**Results for films that contain lithium, electron affinity and ionisation energy**

Below are the electron affinity and ionisation energy for 11 films that contain lithium, calculated with PBE as implemented in ABINIT 10.8.3.

```json
[
  {"crystal": "LiNbO3(11-20)", "crystal structure": "R3c", "film": "7.8 Å", "electron affinity (eV)": 4.14, "ionisation energy (eV)": 7.20},
  {"crystal": "Li2NbBiO6(11-20)", "crystal structure": "R-3", "film": "10.5 Å", "electron affinity (eV)": 6.31, "ionisation energy (eV)": 7.12},
  {"crystal": "LiAlO2(001)", "crystal structure": "P4_12_12", "film": "4.7 Å", "electron affinity (eV)": 2.56, "ionisation energy (eV)": 6.06},
  {"crystal": "LiAgF2(100)", "crystal structure": "Pmn2_1", "film": "4.7 Å", "electron affinity (eV)": 4.17, "ionisation energy (eV)": 5.90},
  {"crystal": "Li5I3Br2(110)", "crystal structure": "–", "film": "11 Å, Br at the surface", "electron affinity (eV)": 2.03, "ionisation energy (eV)": 5.29},
  {"crystal": "Li4SeS(11-20)", "crystal structure": "R-3m", "film": "6.2 Å", "electron affinity (eV)": 2.31, "ionisation energy (eV)": 5.25},
  {"crystal": "Na2Li4Te3(110)", "crystal structure": "–", "film": "8 Å, Li at the surface", "electron affinity (eV)": 2.94, "ionisation energy (eV)": 4.99},
  {"crystal": "Li5I3Cl2(110)", "crystal structure": "–", "film": "11 Å, Cl at the surface", "electron affinity (eV)": 1.82, "ionisation energy (eV)": 4.75},
  {"crystal": "LiH(110)", "crystal structure": "rock salt", "film": "8.5 Å", "electron affinity (eV)": 1.21, "ionisation energy (eV)": 4.42},
  {"crystal": "NaLiSi4N6(110)", "crystal structure": "–", "film": "9 Å, Na at the surface", "electron affinity (eV)": 1.20, "ionisation energy (eV)": 4.28},
  {"crystal": "Li5H2I3(110)", "crystal structure": "–", "film": "11 Å, H at the surface", "electron affinity (eV)": 1.37, "ionisation energy (eV)": 4.08}
]
```

Looking at the ionisation energy, the extremes are LiNbO3(11-20) at 7.20 eV and Li5H2I3(110) at 4.08 eV. There is a general tendency for the electron affinity to be larger where the ionisation energy is higher, with some exceptions.

This does not hold for Li5I3Br2(110) and Na2Li4Te3(110): the ionisation energy of Li5I3Br2(110) is higher (5.29 eV compared with 4.99 eV), but its electron affinity is smaller, 2.03 eV against 2.94 eV. Splitting the table, the 3 crystals that contain oxygen come to a mean ionisation energy of 6.79 eV, and the others to 4.87 eV.